Poisson's ratio, minimum optical phonon frequency and Debye temperature across a set of crystals that contain silver

The table below lists the Poisson's ratio, minimum optical phonon frequency and Debye temperature of 8 crystals that contain silver, all calculated with SevenNet-l3i5 in SevenNet.

```
crystal,structure,Poisson's ratio,min. optical phonon at Γ (cm⁻¹),elastic Debye temperature (K)
AlNiAg,R3m,0.397,75.86,266
InCuAgSn,Pmn2_1,0.448,42.70,110
CoAgP4,P2_1/c,0.390,41.85,328
CdAg2Pb,Pmm2,0.452,40.09,88
Li2Al3AgO6,C2/m,0.381,38.02,447
Ag2Au7,P-31m,0.445,36.24,121
MgAg2SnS4,Ama2,0.371,23.23,213
AgMo3,Cmmm,0.427,12.82,230
```

Among all entries, the highest minimum optical phonon frequency is found for AlNiAg and the lowest minimum optical phonon frequency for AgMo3, with values of 75.86 cm⁻¹ and 12.82 cm⁻¹ respectively. Comparing the Poisson's ratio with the minimum optical phonon frequency across the table reveals no clear trend.